# Computed elastic constant C11, formation energy and mean nearest-neighbour distance for crystals of space group P4/mmm

Each of the 10 crystals of space group P4/mmm below is given with its elastic constant C11, formation energy and mean nearest-neighbour distance. These were calculated with revPBE in SIESTA 5.4.2.

```
crystal    C11 (GPa)  formation energy (eV/atom)  mean nearest-neighbour distance (Å)
CsHg4As3        51.8                       −0.25                                 2.93
Al2NiCu        176.4                       −0.46                                 2.53
ZrHfN2         428.8                       −1.80                                 2.30
ZrTiC2         435.6                       −0.85                                 2.28
Ba2TiPbO6      218.4                       −2.37                                 2.22
TiTaC2         562.8                       −0.86                                 2.21
TiWC2          576.4                       −0.49                                 2.17
NbSF2          236.3                       −2.17                                 2.14
ReWO6          633.6                       −1.89                                 1.89
CrWO6          524.9                       −1.62                                 1.85
```

ReWO6 has the highest elastic constant C11 in the table, 633.6 GPa. CsHg4As3 has the lowest elastic constant C11, 51.8 GPa. A larger mean nearest-neighbour distance goes with a lower elastic constant C11 in most cases here. One exception is ZrHfN2 against Ba2TiPbO6. ZrHfN2 has the larger mean nearest-neighbour distance (2.30 Å against 2.22 Å), but its elastic constant C11 is higher: 428.8 GPa against 218.4 GPa.